Surface energy, minimum direct gap, electron affinity and ionisation energy of films that contain indium, calculated values

For 14 films that contain indium, the surface energy, minimum direct gap, electron affinity and ionisation energy given below were calculated at the PBE level using VASP 6.6.1.

| crystal | crystal structure | film | surface energy (J/m²) | minimum direct gap (eV) | electron affinity (eV) | ionisation energy (eV) |
|---|---|---|---|---|---|---|
| In3AsP2(100) | I-4m2 | 8.5 Å | 0.52 | 1.0 | 4.07 | 5.080 |
| Al2InN3(11-20) | P3m1 | 6.5 Å | 1.51 | 1.2 | 4.12 | 5.328 |
| ZnAlInO4(11-20) | R3m | 6.6 Å | 0.99 | 1.8 | 4.51 | 6.232 |
| Y2ScInN4(100) | I4/mmm | 11.9 Å | 0.86 | 0.3 | 3.12 | 3.459 |
| GaInAs2(100) | C2 | 8.4 Å | 0.47 | 0.9 | 4.00 | 4.946 |
| In5As2P3(100) | Imm2 | 8.6 Å | 0.51 | 1.0 | 4.04 | 5.085 |
| AlInCu2O4(10-10) | P-3m1 | 13.5 Å | 0.31 | 0.7 | 4.57 | 4.916 |
| In3SbAsN(11-20) | P3m1 | 6.3 Å | 0.26 | 0.5 | 4.49 | 4.771 |
| ScInS3(10-10) | P6_3/mmc | 7.2 Å | 0.33 | 1.1 | 5.03 | 6.109 |
| In2SeS2(100) | C2 | 9.9 Å | 0.25 | 1.0 | 4.99 | 5.917 |
| AlInCu2Se4(11-20) | P-3m1 | 5.9 Å | 0.19 | 1.1 | 4.51 | 5.513 |
| Al2InAs3(11-20) | P3m1 | 8.3 Å | 0.56 | 1.4 | 4.00 | 5.211 |
| GaIn2SbP2(11-20) | P3m1 | 6.4 Å | 0.41 | 0.5 | 4.48 | 5.018 |
| Ga2In3As4P(11-20) | R3m | 8.4 Å | 0.46 | 1.0 | 4.02 | 4.990 |

As a rule, though not without exception, the crystals with a larger minimum direct gap also show a higher ionisation energy. The tendency does not hold for Al2InAs3(11-20) compared with In2SeS2(100). Although the minimum direct gap of Al2InAs3(11-20) is larger, 1.4 eV as opposed to 1.0 eV, its ionisation energy of 5.211 eV is lower than the 5.917 eV of In2SeS2(100). Separating the table into the 5 crystals that contain aluminium and the rest gives mean values of minimum direct gap of 1.2 eV and 0.8 eV, respectively. Of all entries, the minimum direct gap is largest for ZnAlInO4(11-20), at 1.8 eV, and smallest for Y2ScInN4(100), at 0.3 eV.